**Crystals with the hcp structure: lattice parameter c, mean nearest-neighbour distance and density of states near the Fermi level**

The lattice parameter c, mean nearest-neighbour distance and density of states near the Fermi level shown below were computed for 12 crystals with the hcp structure using PW91 in GPAW.

| crystal | c (Å) | mean nearest-neighbour distance (Å) | DOS within 0.2 eV of the Fermi level (states/eV per atom) |
|---|---|---|---|
| Pt | 4.782 | 2.7617 | 1.93 |
| Ir | 4.454 | 2.7344 | 1.21 |
| Sc | 5.142 | 3.2036 | 1.99 |
| Ru | 4.292 | 2.6594 | 0.82 |
| Mo | 4.890 | 2.7557 | 1.34 |
| Li | 5.007 | 3.0660 | 0.49 |
| Ti | 4.632 | 2.8682 | 1.09 |
| Re | 4.479 | 2.7534 | 0.82 |
| Cd | 5.852 | 2.9945 | 0.24 |
| Mg | 5.181 | 3.1807 | 0.38 |
| W | 4.943 | 2.7774 | 1.02 |
| Lu | 5.439 | 3.3876 | 1.68 |

In most cases, a crystal with a larger lattice parameter c than another also has a larger mean nearest-neighbour distance. Among the departures from this tendency is Cd. Its lattice parameter c of 5.852 Å exceeds the 5.142 Å of Sc, whereas its mean nearest-neighbour distance (2.9945 Å) is smaller than the 3.2036 Å found for Sc. In terms of mean nearest-neighbour distance, the table spans from Ru, at 2.6594 Å, up to Lu, at 3.3876 Å.